The 11 crystals of three elements in the table come with their formation energy and mean nearest-neighbour distance. These are PBE results from Quantum ESPRESSO. The column for mean atomic mass comes from the formula alone.

```
crystal,formation energy (eV/atom),mean atomic mass (u),mean nearest-neighbour distance (Å)
CuSiO3 (Ibam),-1.80,27.93,1.702
Si4GeC3 (P3m1),0.05,27.63,1.959
CaZrO3 (P4mm),-3.16,35.86,2.095
MgZnO2 (C2/c),-1.99,30.42,2.133
ScTaC2 (R-3m),-0.76,62.48,2.251
ZnCd4O5 (I4/mmm),-1.01,59.50,2.255
YIn4N5 (Immm),-0.10,61.82,2.344
KAu3S2 (C2/m),-0.32,115.69,2.489
MgTiCl3 (Cmcm),-1.01,35.70,2.491
TiTaCo2 (P4/mmm),-0.26,86.67,2.555
K2AgAs (Cmcm),-0.41,65.25,3.003
```

Where the mean atomic mass is higher, the mean nearest-neighbour distance is usually larger too. An example against the trend: ScTaC2 has a mean atomic mass of 62.48 u, MgTiCl3 one of 35.70 u. The mean nearest-neighbour distance of ScTaC2 is 2.251 Å, which is smaller than 2.491 Å for MgTiCl3. The mean nearest-neighbour distance ranges from 1.702 Å for CuSiO3 to 3.003 Å for K2AgAs.